This entry records density of states near the Fermi level, mean nearest-neighbour distance and surface energy of 9 films that contain boron. The values were calculated with PBE, using VASP 6.6.1.

```
crystal,crystal structure,film,DOS within 0.2 eV of the Fermi level (states/eV per atom),mean nearest-neighbour distance (Å),surface energy (J/m²)
TaB(110),rock salt,11.4 Å,0.54,2.2579,4.083
VB2(11-20),P6/mmm,4.5 Å,0.51,1.8995,3.303
TiB(001),Pnma,6.9 Å,0.82,2.0126,3.086
FeNiB2(010),Amm2,5.8 Å,0.63,1.9169,2.847
OsB2(100),Pmmn,5.8 Å,0.33,1.8687,2.412
CoNiB2(010),Pmc2_1,3.9 Å,1.01,1.8424,2.389
Ni2B(101),I4/mcm,6.5 Å,0.68,2.0230,2.238
MgFeB4(11-20),P6/mmm,7.5 Å,0.42,1.9128,1.791
Pt2B(10-10),P6_3/mmc,7.6 Å,0.44,2.1391,1.140
```

Sorting by density of states near the Fermi level gave no clear order in surface energy. The 3 crystals that contain nickel had a mean density of states near the Fermi level of 0.77 states/eV per atom, the others one of 0.51 states/eV per atom. At the top of the range in density of states near the Fermi level stood CoNiB2(010) with 1.01 states/eV per atom, and at the bottom OsB2(100) with 0.33 states/eV per atom.